Values of mean nearest-neighbour distance and density obtained for crystals that contain selenium

The following table contains the mean nearest-neighbour distance and density of 13 crystals that contain selenium. These values were obtained by calculation with MACE-MPA-0, run in MACE 0.3.16. The column of mean atomic mass followed from the formula alone and was not part of the calculated results.

```
crystal,structure,mean nearest-neighbour distance (Å),mean atomic mass (u),density (g/cm³)
MgHg4Te4Se,I-4,2.7832,142,6.661
Pb8Se5S3,P2/m,3.0474,134,7.659
VTl3Se3S,R3m,2.5562,117,6.665
NbAg3Te3Se,R3m,2.6395,110,5.495
InCuSe2,P-4m2,2.4992,84,5.494
ZnCd2Se2S,Cm,2.4818,80,5.000
Cd4SeS3,P3m1,2.5905,78,4.762
Mg5HgTe3Se2S,Cm,2.6336,75,4.066
MgZn3Se4,Cm,2.5007,67,4.519
NaTiCu3Se4,P-43m,2.4723,64,4.610
MgZnAl4Se8,F-43m,2.5319,59,4.452
Co2SeS,P-6m2,2.3917,57,6.904
Mg2Zn2SeS3,Pm,2.4154,44,3.252
```

Crystals with a higher mean atomic mass tended to have a larger mean nearest-neighbour distance as well. This tendency did not hold for InCuSe2 and Mg5HgTe3Se2S. Although InCuSe2 had the higher mean atomic mass (84 u against 75 u), its mean nearest-neighbour distance of 2.4992 Å was smaller than the 2.6336 Å of Mg5HgTe3Se2S. Of the crystals in the table, Pb8Se5S3 had the largest mean nearest-neighbour distance, at 3.0474 Å, and Co2SeS the smallest, at 2.3917 Å.